Table of volume per atom and maximum atomic spin moment for crystals that contain nickel

Values of volume per atom and maximum atomic spin moment are given for 13 crystals that contain nickel. All were calculated with rev-vdW-DF2 in VASP.

\begin{tabular}{lrrr}
\hline
crystal & structure & volume per atom (Å³) & max. spin moment of an atom (μB) \\
\hline
NiH2O2 & C2/m & 7.6 & 1.56 \\
NiPO3 & C2/m & 10.7 & 1.52 \\
Co3Ni2Ru & P-3m1 & 11.3 & 1.66 \\
CoNiBi2O6 & P4mm & 11.6 & 0.76 \\
Fe3Ni3Pt2 & P4mm & 12.3 & 2.85 \\
Ni2Pt & I4/mmm & 12.4 & 0.67 \\
NiSb2F12 & P-1 & 13.1 & 1.70 \\
Ni2SbPS6 & P31m & 19.0 & 0.55 \\
MnNiTe2 & R3m & 23.1 & 3.24 \\
CoNiBr4 & P2/m & 23.2 & 2.38 \\
FeNi2Br6 & C2/m & 23.6 & 3.49 \\
NiSnCl6 & R3 & 23.7 & 1.42 \\
NiSnBr6 & R3 & 28.3 & 1.33 \\
\hline
\end{tabular}

NiH2O2 has the smallest volume per atom in the table, at 7.6 Å³. The largest volume per atom, 28.3 Å³, is found for NiSnBr6. The data give no consistent trend of maximum atomic spin moment with volume per atom. For the 3 entries that contain bromine, the mean volume per atom is 25.0 Å³, compared with 14.5 Å³ for all other entries.